### Crystals that contain selenium and their maximum zone-centre phonon frequency without LO shift, minimum optical phonon frequency, transverse speed of sound and density

The table below lists the maximum zone-centre phonon frequency without LO shift, minimum optical phonon frequency, transverse speed of sound and density of 8 crystals that contain selenium, calculated with PBEsol in CP2K.

```json
[
  {"crystal": "GeSnTeSe", "structure": "P4/mmm", "max. phonon at Γ, no LO shift (cm⁻¹)": 117, "min. optical phonon at Γ (cm⁻¹)": -115.0, "transverse speed of sound (km/s)": 2.4, "density (g/cm³)": 5.973},
  {"crystal": "Cu2GeSe2S", "structure": "Imm2", "max. phonon at Γ, no LO shift (cm⁻¹)": 301, "min. optical phonon at Γ (cm⁻¹)": 104.8, "transverse speed of sound (km/s)": 2.4, "density (g/cm³)": 5.231},
  {"crystal": "Pd3Se2", "structure": "R32", "max. phonon at Γ, no LO shift (cm⁻¹)": 226, "min. optical phonon at Γ (cm⁻¹)": 124.2, "transverse speed of sound (km/s)": 2.0, "density (g/cm³)": 8.489},
  {"crystal": "Ba2HfSe2S2", "structure": "I4/mmm", "max. phonon at Γ, no LO shift (cm⁻¹)": 352, "min. optical phonon at Γ (cm⁻¹)": 60.9, "transverse speed of sound (km/s)": 2.3, "density (g/cm³)": 5.622},
  {"crystal": "AlWSe4", "structure": "C2/m", "max. phonon at Γ, no LO shift (cm⁻¹)": 339, "min. optical phonon at Γ (cm⁻¹)": 53.4, "transverse speed of sound (km/s)": 2.3, "density (g/cm³)": 6.907},
  {"crystal": "ZrHfSe2O2", "structure": "Pmm2", "max. phonon at Γ, no LO shift (cm⁻¹)": 464, "min. optical phonon at Γ (cm⁻¹)": 53.8, "transverse speed of sound (km/s)": 2.9, "density (g/cm³)": 6.491},
  {"crystal": "Hg4Se3S", "structure": "P3m1", "max. phonon at Γ, no LO shift (cm⁻¹)": 247, "min. optical phonon at Γ (cm⁻¹)": 19.0, "transverse speed of sound (km/s)": 1.3, "density (g/cm³)": 7.777},
  {"crystal": "Hg4TeSe2S", "structure": "P3m1", "max. phonon at Γ, no LO shift (cm⁻¹)": 241, "min. optical phonon at Γ (cm⁻¹)": 16.2, "transverse speed of sound (km/s)": 1.3, "density (g/cm³)": 7.737}
]
```

Taking only the 4 crystals that contain sulfur, the mean transverse speed of sound comes to 1.8 km/s. The remaining crystals give 2.4 km/s. There is a tendency for the transverse speed of sound to be lower where the density is higher. For ZrHfSe2O2 and Ba2HfSe2S2, the tendency is reversed. Although ZrHfSe2O2 has the higher density (6.491 g/cm³ against 5.622 g/cm³), its transverse speed of sound of 2.9 km/s is higher than that of Ba2HfSe2S2, 2.3 km/s. Negative entries in this table stand for imaginary frequencies. A structure with such a mode is not stable in the form shown.